## Table of Fermi velocity, degree of spin polarisation near the Fermi level and maximum atomic spin moment for crystals of two elements

For 8 crystals of two elements, the Fermi velocity, degree of spin polarisation near the Fermi level and maximum atomic spin moment were calculated with r2SCAN using GPAW, and the results are collected below. The geometries come from a prior relaxation with PBEsol. Mean atomic masses follow directly from the formulas and are not calculation results.

| crystal | structure | mean atomic mass (u) | mean Fermi velocity (×10⁵ m/s) | degree of spin polarisation (%) | max. spin moment of an atom (μB) |
|---|---|---|---|---|---|
| CoPt | CsCl type | 127 | 4.579 | 79.4 | 2.1 |
| Co2Pt | CdI2 type | 104 | 4.559 | 57.4 | 2.0 |
| NiO | zinc blende | 37 | 2.059 | 100.0 | 1.6 |
| VPt3 | Cu3Au type | 159 | 3.167 | 60.7 | 1.6 |
| CoGe | CsCl type | 66 | 8.122 | 32.5 | 1.0 |
| CeTe | rock salt | 134 | 0.993 | 82.3 | 0.9 |
| AlFe | CsCl type | 41 | 3.238 | 82.4 | 0.8 |
| AlNi3 | Cu3Au type | 51 | 3.268 | 61.0 | 0.4 |

Values of degree of spin polarisation near the Fermi level range from 32.5 % for CoGe to 100.0 % for NiO. The Fermi velocity is usually lower where the degree of spin polarisation near the Fermi level is higher. The trend does not hold for CoPt and VPt3, among others: CoPt has the higher degree of spin polarisation near the Fermi level of the two (79.4 % against 60.7 %) but a higher Fermi velocity (4.579 ×10⁵ m/s against 3.167 ×10⁵ m/s).